### Calculated mean nearest-neighbour distance, density and formation energy for crystals that contain sulfur

Collected here are 11 crystals that contain sulfur together with their mean nearest-neighbour distance, density and formation energy, as calculated in VASP 6.6.1 with rev-vdW-DF2.

| crystal | mean nearest-neighbour distance (Å) | density (g/cm³) | formation energy (eV/atom) |
|---|---|---|---|
| GeAs2Te2S2 (R-3m) | 2.7543 | 5.573 | -0.07 |
| Sn2Se3S (P3m1) | 2.6989 | 5.501 | -0.37 |
| Bi3SbS6 (Cm) | 2.6147 | 6.176 | -0.39 |
| ZnPb5Se2S4 (Amm2) | 2.6985 | 7.413 | -0.49 |
| Nb4Te7S (P3m1) | 2.6844 | 7.111 | -0.51 |
| VPtSe2S2 (P-3m1) | 2.4634 | 6.689 | -0.60 |
| GaIn3S4 (P3m1) | 2.4987 | 4.444 | -0.61 |
| Mn2SeSO (P-6m2) | 2.2375 | 5.318 | -0.85 |
| HfSnSe2S2 (P2/m) | 2.6203 | 5.896 | -0.94 |
| HfTaSe2S2 (P-6m2) | 2.5820 | 7.344 | -1.12 |
| Hf4SeS7 (P3m1) | 2.5533 | 6.227 | -1.68 |

The formation energy ranges from -1.68 eV/atom for Hf4SeS7 up to -0.07 eV/atom for GeAs2Te2S2. On the whole, the mean nearest-neighbour distance is larger where the formation energy is higher, although the rule is not strict.

VPtSe2S2 and HfSnSe2S2 provide a counterexample. The formation energy of VPtSe2S2 is higher (-0.60 eV/atom against -0.94 eV/atom), but the mean nearest-neighbour distance of VPtSe2S2 is smaller (2.4634 Å against 2.6203 Å). Another counterexample follows from comparing Mn2SeSO with Hf4SeS7. Although the formation energy of Mn2SeSO is higher (-0.85 eV/atom against -1.68 eV/atom), the mean nearest-neighbour distance of Mn2SeSO is smaller, with 2.2375 Å compared with 2.5533 Å for Hf4SeS7. Among the crystals, 3 contain hafnium. Their formation energy averages -1.25 eV/atom, while that of the others averages -0.49 eV/atom.